Calculated values of density, formation energy and mean nearest-neighbour distance: crystals that contain germanium

The table lists the density, formation energy and mean nearest-neighbour distance of 8 crystals that contain germanium, calculated with MACE-MPA-0+D3(BJ) in MACE. Mean atomic masses are taken from the chemical formula rather than from the calculations.

| crystal | structure | mean atomic mass (u) | density (g/cm³) | formation energy (eV/atom) | mean nearest-neighbour distance (Å) |
|---|---|---|---|---|---|
| SiGe2Sn3C6 | Cm | 50.1 | 6.1 | 0.4883 | 1.9823 |
| Mg2SiGeO6 | C2/m | 24.5 | 4.7 | −2.5424 | 1.8815 |
| SiGe3C2O4 | C2 | 33.4 | 4.5 | −1.0085 | 1.7975 |
| MgGeN2 | R3m | 31.2 | 4.3 | −0.5450 | 1.8853 |
| SiGe2SnO8 | P1 | 35.0 | 3.7 | −2.0307 | 1.7263 |
| Li2GeO3 | Cmc2_1 | 22.4 | 3.5 | −2.1806 | 1.8150 |
| Zr2Si3GeO12 | P2 | 29.5 | 3.3 | −2.8938 | 1.6910 |
| Si2GeCO8 | P3 | 22.4 | 2.7 | −2.1377 | 1.5330 |

Crystals with a larger mean nearest-neighbour distance generally have a higher density as well, though not without exception. The tendency does not hold for MgGeN2 and Mg2SiGeO6. Although MgGeN2 has a larger mean nearest-neighbour distance (1.8853 Å, against 1.8815 Å for Mg2SiGeO6), its density of 4.3 g/cm³ is lower than the 4.7 g/cm³ of Mg2SiGeO6. The mean nearest-neighbour distance ranges from 1.5330 Å for Si2GeCO8 to 1.9823 Å for SiGe2Sn3C6.